**On the electron–phonon coupling constant, elastic constant C33, basal-plane phonon-limited resistivity at 300 K and bulk modulus of crystals that contain germanium**

The table lists the electron–phonon coupling constant, elastic constant C33, basal-plane phonon-limited resistivity at 300 K and bulk modulus of 7 crystals that contain germanium, calculated with PBEsol in the unnamed plane-wave code.

```
crystal      structure  electron–phonon coupling λ  C33 (GPa)  basal-plane phonon-limited resistivity at 300 K (μΩ cm)  bulk modulus (GPa)
WMoGe              R3m                       0.841      389.3                                                     52.8               204.1
ZrTaGe2           R-3m                       0.676      178.4                                                     46.0               140.8
SrPdGe3           I4mm                       0.446      125.5                                                     16.0                82.1
SrCuAgGe2        I-4m2                       0.331      134.2                                                     15.4                77.2
PdPtGe           I-4m2                       0.249      198.7                                                      7.7               182.0
Zr3Ti3SiGe2      P-62m                       0.246      194.5                                                     79.4               142.3
NiPtGe          P4/nmm                       0.112      351.6                                                     10.7               209.9
```

On the whole, the bulk modulus rose with the elastic constant C33, though not in every case. One exception was WMoGe: its elastic constant C33 was higher than that of NiPtGe (389.3 GPa against 351.6 GPa), yet its bulk modulus was lower (204.1 GPa against 209.9 GPa). The lowest bulk modulus in the table belonged to SrCuAgGe2 (77.2 GPa), the highest to NiPtGe (209.9 GPa).